## Table of defect formation energy and maximum shift of a host atom for point defects in crystals that contain oxygen

Calculations with PBE in VASP gave the defect formation energy and maximum shift of a host atom of 10 point defects in crystals that contain oxygen, which are collected in this table.

```
crystal    crystal structure                                                                              defect  defect formation energy (eV)  max. shift of a host atom (Å)
HfSnO4                  Cmmm                                                 Hf-on-Sn antisite, cell of 24 atoms                          −5.6                          0.008
MgZnO2                  R-3m                                                   Li interstitial, cell of 29 atoms                           2.6                          0.346
PdO                 P4_2/mmc                                                    O interstitial, cell of 33 atoms                           2.8                          0.262
Ti2VGeO8                Cmm2                                           O vacancy (site 3 of 4), cell of 23 atoms                           3.7                          0.429
LuYTa2O8                  C2                                   Lu-on-Ta antisite (site 1 of 2), cell of 24 atoms                           3.9                          0.267
Co2SiO4               spinel                                                        Si vacancy, cell of 27 atoms                           5.4                          0.447
BaZrO3                P4/mmm  O vacancy (site 1 of 2), +1.5% biaxial strain in the (001) plane, cell of 29 atoms                           6.5                          0.043
YScTa2O8                  P2                                          O vacancy (next to 1 Ta), cell of 23 atoms                           6.6                          0.095
Mg6ZnCdO8             P4/mmm                                          Mg vacancy (site 3 of 3), cell of 31 atoms                           7.0                          0.236
Si3GeO8                 Cmmm                                          Si vacancy (site 1 of 2), cell of 23 atoms                          13.4                          0.173
```

Sorting the crystals by maximum shift of a host atom did not bring the defect formation energies into any clear order.